**Calculated volume per atom, density and maximum atomic spin moment of crystals of three elements**

The following 10 crystals of three elements are listed with their volume per atom, density and maximum atomic spin moment, as calculated with LDA in the program VASP. The mean atomic mass requires no calculation beyond the formula, so it is not a computed result. With LDA, calculated volumes tend to be slightly too small, so the densities come out slightly high.

| crystal | structure | volume per atom (Å³) | mean atomic mass (u) | density (g/cm³) | max. spin moment of an atom (μB) |
|---|---|---|---|---|---|
| CoPtIr | P3m1 | 13.13 | 148.7 | 18.8 | 1.3 |
| Fe5Ni2Pt3 | P2/m | 12.08 | 98.2 | 13.5 | 2.6 |
| GaInCo4 | P-6m2 | 11.97 | 70.0 | 9.7 | 1.2 |
| CuSnO3 | R-3 | 10.92 | 46.1 | 7.0 | 0.6 |
| CrCuSe2 | R3m | 17.74 | 68.4 | 6.4 | 2.8 |
| CsCeO2 | P4/mmm | 21.22 | 76.3 | 6.0 | 0.2 |
| FeHO2 | Pmn2_1 | 6.64 | 22.2 | 5.6 | 0.9 |
| Cs2FeS2 | Ibam | 28.59 | 77.2 | 4.5 | 3.0 |
| Li2CrO3 | C2/m | 7.80 | 19.0 | 4.0 | 1.6 |
| K2MoCl6 | Fm-3m | 23.41 | 43.0 | 3.0 | 1.5 |

The density ranges from 3.0 g/cm³ for K2MoCl6 to 18.8 g/cm³ for CoPtIr. On the whole, the mean atomic mass and the density rise together: where the mean atomic mass is higher, the density is mostly higher too. Cs2FeS2 and CuSnO3 go against this tendency. The mean atomic mass of Cs2FeS2 is higher (77.2 u against 46.1 u), while its density is lower: 4.5 g/cm³ against 7.0 g/cm³. Despite heavier atoms, Cs2FeS2 has the lower density, since they take up more space (28.59 Å³ per atom against 10.92 Å³ for CuSnO3). With density defined as mean atomic mass over volume per atom, the volume difference settles the comparison.